Maximum zone-centre phonon frequency without LO shift and minimum direct gap in crystals that contain silicon

I ran PBEsol calculations in GPAW 26.7.0 for 13 crystals that contain silicon, and the table collects the resulting maximum zone-centre phonon frequency without LO shift and minimum direct gap.

| crystal | structure | max. phonon at Γ, no LO shift (cm⁻¹) | minimum direct gap (eV) |
|---|---|---|---|
| Cs2SiI5Br | I4mm | 316.2 | 0.2 |
| SiGe3 | P3m1 | 392.2 | 0.2 |
| SiGe7 | P-4m2 | 391.7 | 0.3 |
| Si7Ge | Amm2 | 500.4 | 0.5 |
| Si3Ge5 | Pmm2 | 461.4 | 0.5 |
| Si11Ge | Pmm2 | 504.6 | 0.5 |
| Si7Ge | I-42m | 501.1 | 0.6 |
| CdAg2SiS4 | I-42m | 498.2 | 1.0 |
| Si3SnC4 | P-43m | 782.7 | 1.8 |
| Si2GeSnO8 | P2/m | 897.8 | 2.4 |
| TiSiO4 | I-4 | 1070.6 | 4.3 |
| Si3N4 | P6_3/m | 1041.7 | 4.4 |
| Cs2SiF6 | Fm-3m | 711.7 | 7.2 |

Of all the crystals in the table, TiSiO4 has the highest maximum zone-centre phonon frequency without LO shift, 1070.6 cm⁻¹. The lowest maximum zone-centre phonon frequency without LO shift, 316.2 cm⁻¹, belongs to Cs2SiI5Br. I see a general tendency for the maximum zone-centre phonon frequency without LO shift to be higher when the minimum direct gap is larger. It is a tendency, not a law. The rule does not hold for CdAg2SiS4 compared with Si11Ge. Its minimum direct gap is larger (1.0 eV versus 0.5 eV), but its maximum zone-centre phonon frequency without LO shift is lower (498.2 cm⁻¹ versus 504.6 cm⁻¹). Cs2SiF6 and Si2GeSnO8 also go against the trend. With 7.2 eV, the minimum direct gap of Cs2SiF6 is larger than the 2.4 eV of Si2GeSnO8, but its maximum zone-centre phonon frequency without LO shift is lower, at 711.7 cm⁻¹ compared with 897.8 cm⁻¹.